Table: mean nearest-neighbour distance and Poisson's ratio for crystals of space group Cm that contain tin

We ran GFN1-xTB calculations in tblite 0.8.0 on 20 crystals of space group Cm that contain tin and collected their mean nearest-neighbour distance and Poisson's ratio in the table below. Unlike the other columns, the mean atomic mass is simply worked out from the formula.

| crystal | mean atomic mass (u) | mean nearest-neighbour distance (Å) | Poisson's ratio |
|---|---|---|---|
| Si2GeSn5 | 90 | 2.63 | 0.3543 |
| SiGe4Sn5 | 91 | 2.53 | 0.3410 |
| Ge3Sn2 | 91 | 2.51 | 0.3291 |
| Si3Ge4Sn3 | 73 | 2.51 | 0.3195 |
| Ge7Sn | 78 | 2.50 | 0.3122 |
| SiGe9Sn2 | 77 | 2.49 | 0.3073 |
| SiGe3Sn2 | 81 | 2.49 | 0.3322 |
| SiGe8Sn | 73 | 2.49 | 0.2994 |
| Si3GeSn4 | 79 | 2.49 | 0.3504 |
| Si5Ge8Sn3 | 67 | 2.47 | 0.3065 |
| Si2Ge3Sn | 65 | 2.47 | 0.3052 |
| Si3Ge3Sn2 | 67 | 2.46 | 0.3112 |
| Si6GeSn5 | 70 | 2.46 | 0.3407 |
| Si4Ge5Sn | 59 | 2.46 | 0.2943 |
| Si5Ge3Sn2 | 60 | 2.45 | 0.3049 |
| Si6GeSn | 45 | 2.44 | 0.2965 |
| Si8Ge3Sn | 47 | 2.43 | 0.3029 |
| Si11Sn | 36 | 2.42 | 0.2795 |
| Si5Ge2Sn2C | 54 | 2.26 | 0.3207 |
| Si5SnC6 | 28 | 1.92 | 0.2386 |

The Poisson's ratio ranges from 0.2386 for Si5SnC6 up to 0.3543 for Si2GeSn5. Crystals with a higher Poisson's ratio tend to have a higher mean atomic mass as well, though this is a tendency and not a strict rule. An exception to watch for is Si5Ge2Sn2C. Its Poisson's ratio of 0.3207 is above the 0.2994 of SiGe8Sn, and still its mean atomic mass (54 u) is lower than that of SiGe8Sn (73 u). Although SiGe8Sn and Si8Ge3Sn are close in Poisson's ratio (0.2994 and 0.3029), they are well apart in mean atomic mass (73 u and 47 u).